The table gives calculated values of the mean nearest-neighbour distance, transverse speed of sound and band gap for 10 crystals of three elements. The calculations were done in Quantum ESPRESSO with PBEsol.

```
crystal,structure,mean nearest-neighbour distance (Å),transverse speed of sound (km/s),band gap (eV)
LiNiH2,P4/mmm,1.82,3.981,0.00
ZnCd2Te3,I-4m2,2.73,1.680,0.74
Al3AsP2,Imm2,2.38,3.926,1.33
Sr3PbSe4,Pm-3m,3.09,2.230,1.27
LaPd2Pb,P4/mmm,3.04,1.364,0.00
BaCu2Se2,I4/mmm,2.65,1.929,0.25
LiNi3H4,Pm-3m,1.83,3.507,0.00
Al2GaP3,Imm2,2.36,4.037,1.46
CaClF,P4/nmm,2.53,3.073,5.52
MgTiB4,Pmmm,1.96,7.284,0.00
```

The highest transverse speed of sound is found for MgTiB4 and the lowest for LaPd2Pb, with values of 7.284 km/s and 1.364 km/s. As a rough trend, the transverse speed of sound is lower for crystals whose mean nearest-neighbour distance is larger. Sr3PbSe4 and ZnCd2Te3 go against this tendency. Sr3PbSe4 has the larger mean nearest-neighbour distance of the two (3.09 Å against 2.73 Å), but its transverse speed of sound (2.230 km/s) is higher than that of ZnCd2Te3 (1.680 km/s). Likewise, Al2GaP3 does not follow the pattern when it is compared with LiNi3H4. With 2.36 Å for Al2GaP3 and 1.83 Å for LiNi3H4, Al2GaP3 has the larger mean nearest-neighbour distance, but its transverse speed of sound is higher (4.037 km/s against 3.507 km/s).